# Films with (11-20) faces compared by density of states near the Fermi level, net spin moment per atom and work function

This table contains calculated values of density of states near the Fermi level, net spin moment per atom and work function for 16 films with (11-20) faces. All calculations were done in VASP 6.6.1 using PBEsol. All structures used here had previously been relaxed with PBE.

```
crystal           crystal structure                    film  DOS within 0.2 eV of the Fermi level (states/eV per atom)  net moment per atom (μB)  work function (eV)
FeCuSe2(11-20)                 P3m1                   5.9 Å                                                      0.499                      0.59                 5.4
Co2Pt3Ir(11-20)                   –  8 Å, Ir at the surface                                                      1.354                      0.91                 5.3
CdNiSe2(11-20)                  R3m                   8.2 Å                                                      0.779                      0.08                 5.1
Ni2Au5Pd3(11-20)                  –  7 Å, Ni at the surface                                                      0.935                      0.22                 5.1
CoPt(11-20)                       –  8 Å, Co at the surface                                                      1.298                      1.15                 5.0
CrNiTeSe(11-20)                   –  8 Å, Se at the surface                                                      0.739                      0.69                 4.9
NiPd(11-20)                    R-3m                   4.0 Å                                                      1.896                      0.58                 4.8
TiInAs2(11-20)                 P3m1                   8.4 Å                                                      0.652                      0.05                 4.7
CrNiTe2(11-20)                    –  8 Å, Te at the surface                                                      0.768                      0.69                 4.7
CoNiRu(11-20)                  P3m1                   6.5 Å                                                      1.537                      0.78                 4.6
FeSb(11-20)               NiAs type                   8.0 Å                                                      1.363                      0.96                 4.5
CoRh(11-20)                 WC type                   8.0 Å                                                      1.474                      1.34                 4.5
CoAg(11-20)                    R-3m                   9.5 Å                                                      1.191                      0.89                 4.3
TiIn(11-20)                 WC type                   4.6 Å                                                      0.917                      0.40                 4.0
TiMo2N3(11-20)                    –  9 Å, Ti at the surface                                                      0.457                      0.09                 3.8
KTiS2(11-20)                   R-3m                   5.5 Å                                                      0.486                      0.04                 3.2
```

The net spin moment per atom and the density of states near the Fermi level tend to increase together: crystals with a larger net spin moment per atom mostly have a higher density of states near the Fermi level. One exception is CoPt(11-20). Its net spin moment per atom is larger than that of NiPd(11-20) (1.15 μB against 0.58 μB), but its density of states near the Fermi level, 1.298 states/eV per atom, is lower than that of NiPd(11-20), 1.896 states/eV per atom. The same kind of exception occurs for FeCuSe2(11-20) and CdNiSe2(11-20). Although FeCuSe2(11-20) has the larger net spin moment per atom of the two (0.59 μB against 0.08 μB), its density of states near the Fermi level is lower: 0.499 states/eV per atom against 0.779 states/eV per atom.